Calculated values of elastic constant C12, minimum optical phonon frequency and lattice parameter a are given below for 7 crystals with the half-Heusler structure. All were obtained with PET-OMat-S in UPET.

```
crystal,C12 (GPa),min. optical phonon at Γ (cm⁻¹),a (Å)
LiCdN,61.55,270.81,5.39
KAlSi,5.73,212.12,6.76
MnPtP,112.65,198.65,5.85
TmNiP,72.61,197.68,5.89
ZrPtGe,113.18,167.28,6.20
HfTiSi,92.79,136.61,6.29
CoCuPt,141.97,133.85,5.64
```

The minimum optical phonon frequency is highest for LiCdN, with 270.81 cm⁻¹, and lowest for CoCuPt, with 133.85 cm⁻¹. The elastic constant C12 and the minimum optical phonon frequency tend to move in opposite directions, a higher elastic constant C12 usually being accompanied by a lower minimum optical phonon frequency. The tendency does not hold for LiCdN compared with KAlSi. With elastic constant C12 values of 61.55 GPa and 5.73 GPa, their minimum optical phonon frequencies are 270.81 cm⁻¹ and 212.12 cm⁻¹, so the minimum optical phonon frequency of LiCdN is higher.